Results for films with (10-10) faces: mean nearest-neighbour distance and density of states near the Fermi level

We computed the mean nearest-neighbour distance and density of states near the Fermi level of 12 films with (10-10) faces at the PBEsol level in Quantum ESPRESSO, and the table gathers the values.

| crystal | crystal structure | film | mean nearest-neighbour distance (Å) | DOS within 0.2 eV of the Fermi level (states/eV per atom) |
|---|---|---|---|---|
| ZrNb3N4(10-10) | – | 10 Å, Zr at the surface | 2.1665 | 0.4 |
| Zr2TaC3(10-10) | P-3m1 | 5.6 Å | 2.1056 | 0.4 |
| Zr4PN3(10-10) | – | 11 Å, P at the surface | 2.3153 | 0.5 |
| Nb2CN(10-10) | R-3m | 3.6 Å | 2.0550 | 0.5 |
| CoCu3Sn4(10-10) | P-3m1 | 3.5 Å | 2.5109 | 0.6 |
| Pb(10-10) | hcp | 9.0 Å | 3.3555 | 0.6 |
| ZrRuAs(10-10) | P-62m | 11.3 Å | 2.5706 | 0.7 |
| RhPb(10-10) | P6/mmm | 6.5 Å | 2.7146 | 0.8 |
| NbMoAs2(10-10) | P-3m1 | 5.8 Å | 2.5684 | 0.9 |
| Sc2In(10-10) | P6_3/mmc | 8.6 Å | 2.9243 | 1.0 |
| NiRu(10-10) | R-3m | 6.0 Å | 2.4687 | 1.7 |
| La(10-10) | – | 10 Å, La at the surface | 3.5569 | 1.9 |

The density of states near the Fermi level and the mean nearest-neighbour distance largely go together in this set: a higher density of states near the Fermi level usually comes with a larger mean nearest-neighbour distance. Compare NiRu(10-10) and Pb(10-10). NiRu(10-10) has the higher density of states near the Fermi level, 1.7 states/eV per atom against 0.6 states/eV per atom, yet the mean nearest-neighbour distance of NiRu(10-10), at 2.4687 Å, is smaller than the 3.3555 Å of Pb(10-10). Splitting the table, we find a mean density of states near the Fermi level of 0.5 states/eV per atom for the 4 crystals that contain zirconium and of 1.0 states/eV per atom for all others.